**Calculated volume per atom and density of crystals of space group P6_3/mcm**

The table below lists the volume per atom and density of 14 crystals of space group P6_3/mcm, as I calculated them with PBE in VASP 6.6.1. I did not calculate the mean atomic mass. It follows directly from the formula of each crystal.

<table>
<tr><th>crystal</th><th>mean atomic mass (u)</th><th>volume per atom (Å³)</th><th>density (g/cm³)</th></tr>
<tr><td>B3O</td><td>12.11</td><td>6.83</td><td>2.94</td></tr>
<tr><td>Li3Si</td><td>12.23</td><td>14.87</td><td>1.36</td></tr>
<tr><td>C3N</td><td>12.51</td><td>9.47</td><td>2.19</td></tr>
<tr><td>GaH3</td><td>18.19</td><td>10.66</td><td>2.83</td></tr>
<tr><td>Mg3C</td><td>21.23</td><td>18.39</td><td>1.92</td></tr>
<tr><td>Al3N</td><td>23.74</td><td>13.39</td><td>2.94</td></tr>
<tr><td>SrLi3</td><td>27.11</td><td>28.58</td><td>1.57</td></tr>
<tr><td>BaNa3</td><td>51.58</td><td>45.89</td><td>1.87</td></tr>
<tr><td>Ge3N</td><td>57.97</td><td>16.41</td><td>5.87</td></tr>
<tr><td>Mg3Cd2Te3</td><td>85.07</td><td>32.29</td><td>4.38</td></tr>
<tr><td>Cd3O</td><td>88.31</td><td>19.30</td><td>7.60</td></tr>
<tr><td>Ba</td><td>137.33</td><td>61.43</td><td>3.71</td></tr>
<tr><td>Ta5Ga3</td><td>139.24</td><td>17.13</td><td>13.50</td></tr>
<tr><td>Tb3InOs</td><td>156.37</td><td>34.19</td><td>7.59</td></tr>
</table>

The density ranges from 1.36 g/cm³ for Li3Si to 13.50 g/cm³ for Ta5Ga3. The density tends to grow with the mean atomic mass, with some exceptions. I note SrLi3 and B3O as one departure from the rule. The mean atomic mass of SrLi3 (27.11 u) is higher than that of B3O (12.11 u), and still its density, 1.57 g/cm³, is lower than 2.94 g/cm³. SrLi3 is less dense than B3O even though its atoms are heavier. The reason is that they take up more room, with a volume per atom of 28.58 Å³ against 6.83 Å³. I would point to Ba and Ta5Ga3, whose mean atomic mass is 137.33 u and 139.24 u, nearly the same, while the density is 3.71 g/cm³ for Ba and 13.50 g/cm³ for Ta5Ga3.